**Formation energy, minimum direct gap, mean nearest-neighbour distance and effective hole mass of crystals of space group Amm2 that contain oxygen**

Here we list 8 crystals of space group Amm2 that contain oxygen together with their formation energy, minimum direct gap, mean nearest-neighbour distance and effective hole mass. The values are results of r2SCAN calculations that we run in VASP 6.6.1.

<table>
<tr><th>crystal</th><th>formation energy (eV/atom)</th><th>minimum direct gap (eV)</th><th>mean nearest-neighbour distance (Å)</th><th>hole mass (mₑ)</th></tr>
<tr><td>Ca8Bi3AsO2</td><td>-1.789</td><td>1.601</td><td>2.67</td><td>0.3</td></tr>
<tr><td>ZrSnPb2O6</td><td>-2.186</td><td>2.962</td><td>2.11</td><td>0.7</td></tr>
<tr><td>NbAlSn2O6</td><td>-2.314</td><td>1.845</td><td>1.94</td><td>0.5</td></tr>
<tr><td>ZrSiPb2O6</td><td>-2.502</td><td>2.787</td><td>1.92</td><td>0.5</td></tr>
<tr><td>ScTaSn2O6</td><td>-2.538</td><td>2.892</td><td>1.99</td><td>0.6</td></tr>
<tr><td>ScTaPb2O6</td><td>-2.612</td><td>3.321</td><td>2.04</td><td>0.6</td></tr>
<tr><td>CsScHf2O6</td><td>-3.373</td><td>4.195</td><td>2.11</td><td>1.8</td></tr>
<tr><td>NaScHf2O6</td><td>-3.407</td><td>4.119</td><td>2.03</td><td>1.7</td></tr>
</table>

Crystals with a larger minimum direct gap mostly have a lower formation energy. The tendency does not hold for ZrSnPb2O6 and ZrSiPb2O6. With 2.962 eV against 2.787 eV, ZrSnPb2O6 has the larger minimum direct gap, yet its formation energy (-2.186 eV/atom) is higher than that of ZrSiPb2O6 (-2.502 eV/atom). For formation energy, the values run between -3.407 eV/atom for NaScHf2O6 and -1.789 eV/atom for Ca8Bi3AsO2. For the 4 crystals that contain scandium, the mean formation energy is -2.982 eV/atom. For all others it is -2.198 eV/atom.